The table lists the volume per atom and density of 8 crystals that contain nickel, calculated with SevenNet-l3i5 in SevenNet 0.13.0. Mean atomic masses were determined from the formulas and are not computed results.

| crystal | volume per atom (Å³) | density (g/cm³) | mean atomic mass (u) |
|---|---|---|---|
| Al3NiRu2 (P-3m1) | 13.06 | 7.242 | 56.96 |
| Al3NiPt (P3m1) | 15.03 | 7.397 | 66.94 |
| Zr2ZnNiGe2 (Immm) | 16.71 | 7.482 | 75.30 |
| FeNi3 (Pmmn) | 10.91 | 8.823 | 57.98 |
| CoNiMo2P2 (P-62m) | 12.33 | 8.341 | 61.91 |
| NiAs3 (Im-3) | 18.39 | 6.398 | 70.86 |
| CoNi6Pd (R-3m) | 11.50 | 9.341 | 64.69 |
| Mg2GaNi3 (R-3m) | 13.93 | 5.851 | 49.07 |

Among the entries, the largest volume per atom belongs to NiAs3, at 18.39 Å³, and the smallest to FeNi3, at 10.91 Å³. In most cases, the volume per atom is smaller where the density is higher. Zr2ZnNiGe2 and Al3NiRu2 run counter to this trend. The density is 7.482 g/cm³ for Zr2ZnNiGe2 and 7.242 g/cm³ for Al3NiRu2, whereas the volume per atom is 16.71 Å³ and 13.06 Å³, so that the volume per atom of Zr2ZnNiGe2 is larger despite its higher density. The greater density of Zr2ZnNiGe2 relative to Al3NiRu2, despite its larger volume per atom, follows entirely from its mean atomic mass, 75.30 u compared with 56.96 u.